# Calculated values of mean nearest-neighbour distance, shear modulus and bulk modulus for crystals that contain caesium

For 9 crystals that contain caesium, the mean nearest-neighbour distance, shear modulus and bulk modulus were calculated with PET-MAD-S 1.6, using UPET 0.3.1, and are given in the following table. The calculations do not show which of these crystals can actually be prepared. Some have been described only theoretically.

| crystal | structure | mean nearest-neighbour distance (Å) | shear modulus (GPa) | bulk modulus (GPa) |
|---|---|---|---|---|
| Cs2K2Ag2BiSb | Pm | 3.25 | 6 | 16.3 |
| Cs4Sn3PbI12 | I4/m | 3.31 | 7 | 15.7 |
| Cs5RbI6 | P2/m | 3.93 | 8 | 12.1 |
| Cs2AuSbBr6 | P4/mmm | 2.97 | 9 | 22.0 |
| Cs2SnPbCl6 | Fm-3m | 3.03 | 10 | 24.1 |
| CsRbCl2 | P4/mmm | 3.47 | 10 | 18.1 |
| Cs4PdPtC4 | P-3m1 | 2.23 | 12 | 33.8 |
| Cs2NaYCl6 | Fm-3m | 2.88 | 13 | 20.9 |
| Cs5RbCl6 | P2/m | 3.53 | 13 | 18.2 |

The bulk modulus and the mean nearest-neighbour distance tend to move in opposite directions across the table. The tendency does not hold for Cs2SnPbCl6 and Cs2NaYCl6. With a bulk modulus of 24.1 GPa, Cs2SnPbCl6 exceeds Cs2NaYCl6 (20.9 GPa), but the mean nearest-neighbour distance of Cs2SnPbCl6, 3.03 Å, is larger than that of Cs2NaYCl6, 2.88 Å. The largest mean nearest-neighbour distance in the table belongs to Cs5RbI6, with 3.93 Å, and the smallest to Cs4PdPtC4, with 2.23 Å.